## Computed band gap and density of selected crystals of space group P3m1

For 8 crystals of space group P3m1, the band gap and density given here were calculated with LDA, using SIESTA. No calculation enters the mean atomic mass, which is determined by the formula of each crystal.

| crystal | mean atomic mass (u) | band gap (eV) | density (g/cm³) |
|---|---|---|---|
| TaMoSe2S2 | 83.16 | 0.000 | 7.3 |
| SiGe3Sn3C | 76.76 | 0.000 | 5.4 |
| TaWSe2S2 | 97.81 | 0.000 | 8.7 |
| VSn2Te3SeS2 | 90.47 | 0.000 | 6.1 |
| SiGe | 50.36 | 0.406 | 4.0 |
| Al2Ga5InSe8 | 71.82 | 0.816 | 5.0 |
| Al4AsP3 | 34.47 | 1.553 | 2.8 |
| MgZn2S3 | 41.87 | 2.446 | 3.5 |

A tendency can be seen for the density to be lower in those crystals whose band gap is larger. The tendency does not hold for Al2Ga5InSe8 and SiGe. With a band gap of 0.816 eV, Al2Ga5InSe8 exceeds SiGe (0.406 eV) in this respect, but its density of 5.0 g/cm³ is higher than that of SiGe, which is 4.0 g/cm³. A mean band gap of 0.204 eV is found for the 4 entries that contain selenium, compared with 1.101 eV for the rest of the table. As a rule, the band gaps obtained with LDA are smaller than measured band gaps.